For each of 7 films with (010) faces, the workflow calculated the electron affinity, minimum direct gap and ionisation energy with HSE06@PBE, using GPAW 26.7.0. The results are collected in the following table. These calculations start from structures relaxed in a preceding step with PBE.

| crystal | crystal structure | film | electron affinity (eV) | minimum direct gap (eV) | ionisation energy (eV) |
|---|---|---|---|---|---|
| LuTaO4(010) | C2/c | 5.4 Å | 2.8 | 5.65 | 8.4 |
| ZrHfO4(010) | – | 10 Å, O at the surface | 3.1 | 5.20 | 8.2 |
| ZrO2(010) | Pca2_1 | 5.1 Å | 3.4 | 5.09 | 8.4 |
| TaNbO5(010) | P2_1/m | 7.7 Å | 3.3 | 5.04 | 7.7 |
| SiO2(010) | Cc | 13.2 Å | 4.4 | 3.50 | 7.9 |
| AlBN2(010) | Cm | 6.8 Å | 2.4 | 3.07 | 5.5 |
| GaAlN2(010) | Cm | 4.8 Å | 3.6 | 2.74 | 6.3 |

In general, a larger minimum direct gap goes along with a higher ionisation energy in these crystals, with some exceptions. A counterexample appears with ZrHfO4(010) and ZrO2(010): with 5.20 eV against 5.09 eV, ZrHfO4(010) has the larger minimum direct gap, and still its ionisation energy is lower, at 8.2 eV compared with 8.4 eV.